Using SevenNet at the SevenNet-l3i5 level, the bulk modulus and elastic constant C13 were computed for 8 crystals of three elements, and the table below reports them.

<table>
<tr><th>crystal</th><th>bulk modulus (GPa)</th><th>C13 (GPa)</th></tr>
<tr><td>TiBiO3 (R3m)</td><td>85.86</td><td>55</td></tr>
<tr><td>Ce3ZrO8 (P4/mmm)</td><td>189.37</td><td>104</td></tr>
<tr><td>Mg6TeS5 (P3m1)</td><td>50.64</td><td>33</td></tr>
<tr><td>Sr2Cd5Ag5 (P-6m2)</td><td>50.57</td><td>41</td></tr>
<tr><td>MnCdTe2 (P312)</td><td>45.59</td><td>34</td></tr>
<tr><td>Ta3NbAl4 (I4/mmm)</td><td>162.00</td><td>136</td></tr>
<tr><td>Sc4Ti3O12 (R-3)</td><td>177.32</td><td>120</td></tr>
<tr><td>Zn3Te2Se (P6_3mc)</td><td>47.29</td><td>28</td></tr>
</table>

Looking at the bulk modulus column, Ce3ZrO8 stands at the top with 189.37 GPa, whereas MnCdTe2, at 45.59 GPa, has the lowest bulk modulus of the table. The two properties tend to move together: where the elastic constant C13 is higher, the bulk modulus is usually higher too. The tendency does not hold for Ta3NbAl4 and Ce3ZrO8. Here the crystal with the higher elastic constant C13 is Ta3NbAl4 (136 GPa against 104 GPa), but the bulk modulus of Ta3NbAl4 (162.00 GPa) is lower than that of Ce3ZrO8 (189.37 GPa). For the 3 entries that contain tellurium, the bulk modulus averages 47.84 GPa, compared with 133.02 GPa for all other entries.